Calculated effective hole mass, effective electron mass and band gap for crystals that contain indium

The table below lists the effective hole mass, effective electron mass and band gap of 6 crystals that contain indium. All values were calculated with WC in SIESTA.

```
crystal            hole mass (mₑ)  electron mass (mₑ)  band gap (eV)
ScInN2 (C2/c)                 0.7                0.20          1.607
ScInN2 (R3m)                  0.9                0.20          1.320
GaInBi2O6 (P-6m2)             1.3                0.39          1.296
Al3InP4 (R3m)                 0.3                0.33          1.058
Sc5In2N7 (R-3m)               0.4                0.47          0.708
In6AsP5 (C222)                0.1                0.03          0.372
```

Comparing any two crystals in the table, the one with the larger band gap will usually have the larger effective hole mass too. This is a general pattern rather than a rule without exceptions. We can see an exception when we compare ScInN2 (C2/c) with GaInBi2O6. ScInN2 (C2/c) has the larger band gap (1.607 eV against 1.296 eV), and yet its effective hole mass of 0.7 mₑ is smaller than the 1.3 mₑ of GaInBi2O6. Of all the crystals in the table, ScInN2 (C2/c) has the largest band gap, at 1.607 eV, and In6AsP5 has the smallest band gap, at 0.372 eV.